# Calculated minimum direct gap, electron affinity and mean nearest-neighbour distance for films that contain sulfur

The table lists minimum direct gap, electron affinity and mean nearest-neighbour distance for 11 films that contain sulfur. All values were calculated with r2SCAN in VASP.

```
crystal,crystal structure,film,minimum direct gap (eV),electron affinity (eV),mean nearest-neighbour distance (Å)
Zn2BeSeS2(010),Imm2,16.7 Å,3.2,2.871,2.195
Cd4HgS5(11-20),R3m,4.1 Å,2.2,3.866,2.465
BaSnS2(010),P2_1/c,6.2 Å,2.5,1.622,2.678
Cu2S(001),P4_32_12,7.8 Å,1.5,3.481,2.214
ZrSO(100),P4/nmm,5.4 Å,2.0,3.931,2.279
Cs2S3(100),Cmc2_1,7.6 Å,2.1,2.216,2.616
TlS(100),I4/mcm,7.7 Å,1.8,4.359,2.718
HgS(10-10),wurtzite,3.6 Å,1.2,4.420,2.473
ZnCu2GeSe2S2(110),Pmn2_1,10.0 Å,1.3,3.761,2.277
CdS(110),zinc blende,10.3 Å,2.0,4.226,2.502
CdHgTeS(11-20),R3m,8.9 Å,1.4,4.156,2.588
```

There is no clear pattern between the mean nearest-neighbour distance and the electron affinity in this data. The mean nearest-neighbour distance spans from 2.195 Å for Zn2BeSeS2(010) to 2.718 Å for TlS(100).